Crystals of two elements: volume per atom and density

Below are the volume per atom and density of 8 crystals of two elements. The values are results of PBE calculations carried out with Quantum ESPRESSO 7.5.

| crystal | volume per atom (Å³) | density (g/cm³) |
|---|---|---|
| Au5Pd3 (I4/mmm) | 16.87 | 16.0 |
| MoC (P6_3/mmc) | 10.45 | 8.6 |
| Sr2Pb3 (P4/mbm) | 35.72 | 7.4 |
| Sr2Si (antifluorite) | 37.08 | 3.0 |
| ScAl3 (Cu3Au type) | 17.27 | 3.0 |
| AlP (rock salt) | 16.32 | 2.9 |
| Ni4B3 (C2/c) | 8.55 | 7.4 |
| Bi4As (I4/mmm) | 29.34 | 10.3 |

The largest volume per atom in the table is that of Sr2Si, 37.08 Å³, and the smallest is that of Ni4B3, 8.55 Å³. Comparing the volume per atom with the density for these crystals gives no clear relation. Mean atomic mass divided by volume per atom gives the density. With units of u and Å³, a factor of 1.6605 is needed to express it in g/cm³.